VASP calculations with PBEsol gave the gap between filled and empty levels and defect formation energy of the 8 germanium vacancies in crystals that contain nitrogen tabulated below.

| crystal | crystal structure | defect | gap between filled and empty levels (eV) | defect formation energy (eV) |
|---|---|---|---|---|
| Ge5SnN8 | Pm | Ge vacancy (site 4 of 5), cell of 27 atoms | 0.00 | 9.26 |
| Si3Ge3N8 | C2 | Ge vacancy (site 1 of 2), cell of 27 atoms | 0.00 | 8.67 |
| SiGeSnN4 | Pm | Ge vacancy (site 2 of 2), cell of 27 atoms | 0.00 | 8.00 |
| Ge3N4 | Fd-3m | Ge vacancy (6-fold site), cell of 27 atoms | 0.00 | 7.73 |
| Ge3Sn3N8 | P-6 | Ge vacancy, cell of 27 atoms | 0.34 | 7.25 |
| HfSi2Ge2SnN8 | P1 | Ge vacancy (site 1 of 2), cell of 27 atoms | 0.05 | 6.01 |
| Ge2SnN4 | Imma | Ge vacancy (6-fold site), cell of 27 atoms | 1.08 | 5.38 |
| HfSiGe4N8 | C2/m | Ge vacancy (6-fold site), cell of 27 atoms | 1.25 | 4.37 |

Gap between filled and empty levels and defect formation energy tend to run opposite ways: a larger gap between filled and empty levels mostly means a lower defect formation energy. The tendency fails for the Ge vacancy in Ge3Sn3N8 compared with the Ge vacancy in HfSi2Ge2SnN8: gap between filled and empty levels 0.34 eV against 0.05 eV, yet defect formation energy 7.25 eV against 6.01 eV, so its defect formation energy is higher despite its larger gap between filled and empty levels.